## Table of electron affinity, minimum direct gap and ionisation energy for films that contain germanium

The table lists electron affinity, minimum direct gap and ionisation energy for 10 films that contain germanium. All values were calculated with LDA in GPAW. These calculations start from structures relaxed with r2SCAN.

```
crystal            crystal structure              film  electron affinity (eV)  minimum direct gap (eV)  ionisation energy (eV)
SiGe(110)                zinc blende   4.0 Å, H-capped                     2.8                      2.2                    5.00
SiGe2(100)                      C2/m  11.9 Å, H-capped                     3.4                      1.0                    4.36
Si4GeSn(010)                    Imm2  12.0 Å, H-capped                     3.6                      0.5                    4.14
MgGeO2(001)                     Pnma            10.1 Å                     3.9                      2.0                    5.66
GeSnSeS(11-20)                   R3m             4.0 Å                     3.9                      1.5                    5.02
ZrGeO4(001)                   I4_1/a            10.5 Å                     4.2                      3.7                    7.81
GeSn2Te2Se(11-20)               P3m1             6.4 Å                     4.2                      0.9                    4.91
AlGeP(11-20)                    P3m1             7.8 Å                     4.6                      0.6                    5.18
SiGeO4(001)                  P-42_1m            16.7 Å                     5.6                      1.0                    6.60
GeSnO4(100)                  P-42_1m             4.6 Å                     6.1                      2.6                    8.50
```

The ionisation energy is highest for GeSnO4(100) (8.50 eV). It is lowest for Si4GeSn(010) (4.14 eV). The electron affinity and the ionisation energy tend to rise together in this table. The tendency fails for Si4GeSn(010) and SiGe(110). The electron affinity is 3.6 eV for Si4GeSn(010) and 2.8 eV for SiGe(110). The ionisation energy is 4.14 eV for Si4GeSn(010) and 5.00 eV for SiGe(110), so that of Si4GeSn(010) is lower. Averaged over the 4 crystals that contain oxygen, the ionisation energy is 7.14 eV. Averaged over the others, it is 4.77 eV.